The following table gives band gap, elastic constant C44 and elastic constant C11 for each of 10 crystals of space group R-3m, as calculated at the PBE level in SIESTA 5.4.2.

```
crystal     band gap (eV)  C44 (GPa)  C11 (GPa)
SrMgF4                5.6      44.33       69.3
RbKH2                 3.1      10.00       25.0
ScAgF4                2.6      29.58      121.1
Sc2Al2InN5            1.4     111.13      395.4
GaN                   0.9      58.24      279.1
GaP                   0.9      41.40      131.4
CdSnS2                0.4      29.40       99.9
NiW                   0.0      81.56      299.4
PdPt4                 0.0      42.49      319.5
Ca4Li2ZnCd            0.0      13.66       51.8
```

At the upper end of the elastic constant C11 column stands Sc2Al2InN5 with 395.4 GPa. At the lower end stands RbKH2 with 25.0 GPa. There is a general tendency for the elastic constant C11 to be higher in crystals whose elastic constant C44 is higher. An exception is found in SrMgF4 and ScAgF4. The elastic constant C44 is 44.33 GPa for SrMgF4 and 29.58 GPa for ScAgF4, so SrMgF4 has the higher elastic constant C44, while its elastic constant C11, 69.3 GPa, is lower than that of ScAgF4, 121.1 GPa. The same kind of deviation is seen between GaN and PdPt4. The elastic constant C44 of GaN is higher than that of PdPt4 (58.24 GPa and 42.49 GPa), and yet the elastic constant C11 of GaN is lower, at 279.1 GPa against 319.5 GPa.

The band gaps from PBE are generally somewhat smaller than measured band gaps.